We calculated the minimum direct gaps of 12 crystals that contain hydrogen. The method was PW91. The calculations ran in ABINIT. The structures used here come from an earlier relaxation with PBEsol. The mean atomic mass was not calculated. It is taken from the formula.

| crystal | structure | mean atomic mass (u) | minimum direct gap (eV) |
|---|---|---|---|
| Sr2CaGa3Sn3H3 | R3 | 65.30 | 0.64 |
| MgAgHBr2 | Pmmm | 58.60 | 2.35 |
| RbMgHBr2 | Pmmm | 54.12 | 4.16 |
| Sr2CaGa3Ge3H3 | R3 | 53.78 | 0.64 |
| KMgHBr2 | Pmmm | 44.84 | 4.47 |
| Sr2CaGa3Si3H3 | R3 | 42.65 | 0.93 |
| V2AgHO6 | R3 | 30.68 | 1.07 |
| Na3AuH4O4 | Cm | 27.83 | 0.23 |
| KV2HO6 | R3 | 23.80 | 2.28 |
| Na3AgH4O4 | Cm | 20.41 | 1.37 |
| RbInH8N4 | P4/n | 18.88 | 2.73 |
| RbAlH8N4 | P4/n | 12.61 | 3.39 |

KMgHBr2 has the largest minimum direct gap, with 4.47 eV. Na3AuH4O4 has the smallest, with 0.23 eV. The mean atomic mass does not tell us much about the minimum direct gap here.